Crystals that contain tantalum: computed minimum direct gaps

Below are 6 crystals that contain tantalum with their minimum direct gaps. The values were calculated with r2SCANh, using VASP 6.6.1. Before these calculations, the structures were relaxed with PBE, a different method. The mean atomic mass column comes from the formula, not from the calculations.

| crystal | structure | minimum direct gap (eV) | mean atomic mass (u) |
|---|---|---|---|
| ScTaPb2O6 | Pmm2 | 3.849 | 73.6 |
| Ta2O5 | Pbam | 4.177 | 63.1 |
| Ta2O5 | Cmmm | 3.973 | 63.1 |
| Ta2O5 | I4/mmm | 2.864 | 63.1 |
| Ta2O5 | Pmmn | 4.173 | 63.1 |
| TaAlO4 | P-4m2 | 4.235 | 45.3 |

- The mean atomic mass and the minimum direct gap mostly run opposite: where the mean atomic mass is higher, the minimum direct gap tends to be smaller.
- Not every pair follows the tendency. ScTaPb2O6 has a higher mean atomic mass than Ta2O5 (I4/mmm) (73.6 u against 63.1 u), yet its minimum direct gap of 3.849 eV is larger than the 2.864 eV of Ta2O5 (I4/mmm).
- TaAlO4 has the largest minimum direct gap in the table (4.235 eV). The smallest minimum direct gap belongs to Ta2O5 (I4/mmm) (2.864 eV).